**Table of distance to the site's neighbours and change in volume per atom for phosphorus-doped crystals that contain germanium**

Below are 15 phosphorus-doped crystals that contain germanium with their distance to the site's neighbours and change in volume per atom. The values come from PBEsol calculations run in Quantum ESPRESSO 7.5.

\begin{tabular}{lrrrr}
\hline
crystal & crystal structure & defect & mean distance to neighbours (Å) & change in volume (\%) \\
\hline
GeC & zinc blende & P-doped, cell of 32 atoms & 1.832 & -1.419 \\
Ge2PbC3 & P3m1 & P-doped, cell of 24 atoms & 1.867 & -3.736 \\
TaGe2B & P3m1 & P-doped, cell of 36 atoms & 2.097 & -0.490 \\
TiSi2GeO8 & Immm & P-doped, cell of 36 atoms & 2.176 & 5.069 \\
GeO2 & P4\_2/mnm & P-doped, −2\% biaxial strain in the (001) plane, cell of 24 atoms & 2.190 & 4.729 \\
Si3Ge2Sn2C3 & P3m1 & P-doped, cell of 30 atoms & 2.228 & 3.762 \\
Si3GeC2 & C222\_1 & P-doped, cell of 24 atoms & 2.238 & 4.588 \\
Si3Ge2C & P3m1 & P-doped, cell of 24 atoms & 2.287 & -1.718 \\
Si2Ge & P3m1 & P-doped, cell of 24 atoms & 2.349 & -0.994 \\
Si2GeC & P-4m2 & P-doped, cell of 32 atoms & 2.351 & 3.978 \\
Si5Ge & C2/m & P-doped, cell of 36 atoms & 2.354 & -0.577 \\
SiGe3 & P6\_3mc & P-doped, cell of 32 atoms & 2.414 & -0.474 \\
SiGe5 & P3m1 & P-doped, cell of 24 atoms & 2.435 & 0.948 \\
Mg2Ge & antifluorite & P-doped, cell of 24 atoms & 2.777 & -1.081 \\
Ca3GeO & Imma & P-doped, cell of 30 atoms & 3.309 & -0.905 \\
\hline
\end{tabular}

Between the change in volume per atom and the distance to the site's neighbours, this table shows no clear connection. Crystals that contain carbon, 6 in all, average 2.134 Å in distance to the site's neighbours, against 2.456 Å for the rest. Among these crystals, P-doped Ca3GeO has the largest distance to the site's neighbours (3.309 Å) and P-doped GeC the smallest distance to the site's neighbours (1.832 Å).